**In-plane Young's modulus and mean nearest-neighbour distance across a set of single layers**

The table gives calculated values of the in-plane Young's modulus and mean nearest-neighbour distance for 9 single layers. The calculations were done in GPAW with r2SCAN.

| crystal | in-plane Young's modulus (N/m) | mean nearest-neighbour distance (Å) |
|---|---|---|
| C | 363.70 | 1.4172 |
| MoS2 | 130.53 | 2.4062 |
| GaSe | 77.34 | 2.4530 |
| InS | 60.77 | 2.5259 |
| HfSeS | 79.65 | 2.5906 |
| SnSeS | 69.16 | 2.6302 |
| WTe2 | 92.11 | 2.7234 |
| AsTeCl | 44.96 | 2.7395 |
| PbBr2 | 14.89 | 3.0552 |

Looking at the mean nearest-neighbour distance, the two ends of the range are PbBr2 with 3.0552 Å and C with 1.4172 Å. When the crystals are compared, those with a higher in-plane Young's modulus usually show a smaller mean nearest-neighbour distance, though there may be exceptions. WTe2 and InS go against this tendency. WTe2 has the higher in-plane Young's modulus of the two (92.11 N/m against 60.77 N/m), but its mean nearest-neighbour distance (2.7234 Å) is larger than that of InS (2.5259 Å).